The table below lists the density of states near the Fermi level and Fermi velocity of 17 crystals of space group R3m, as they were calculated with SCAN in VASP 6.6.1. The atomic positions and cells had been relaxed with PBE before the present calculations were made. Unlike the other columns, the mean atomic mass was not calculated but taken from the chemical formula.

| crystal | DOS within 0.2 eV of the Fermi level (states/eV per atom) | mean atomic mass (u) | mean Fermi velocity (×10⁵ m/s) |
|---|---|---|---|
| MgOsP2 | 0.86 | 69 | 3.33 |
| CoAuSe2 | 0.70 | 103 | 4.22 |
| TiWC | 0.66 | 81 | 2.58 |
| MgRhP2 | 0.50 | 47 | 4.95 |
| BaHfBiP | 0.38 | 139 | 5.33 |
| HfMoCN | 0.38 | 75 | 5.28 |
| ZrMoCN | 0.37 | 53 | 5.05 |
| HfNbCN | 0.33 | 74 | 6.78 |
| CuBiSe2 | 0.30 | 108 | 3.13 |
| HfWCN | 0.30 | 97 | 6.61 |
| CuBiTe2 | 0.26 | 132 | 3.34 |
| GaAuSe2 | 0.22 | 106 | 3.77 |
| BaHfBiSb | 0.21 | 162 | 5.85 |
| ZnSiSb2 | 0.21 | 84 | 4.61 |
| HfCrCN | 0.20 | 64 | 4.42 |
| Hg2BiCl | 0.19 | 161 | 3.37 |
| Hg2AsCl | 0.15 | 128 | 3.18 |

In this table, knowing the mean atomic mass of a crystal said little about its Fermi velocity. With a mean atomic mass of 162 u for BaHfBiSb and 161 u for Hg2BiCl, the two were almost equal in this respect, yet their Fermi velocity differed clearly, at 5.85 ×10⁵ m/s against 3.37 ×10⁵ m/s.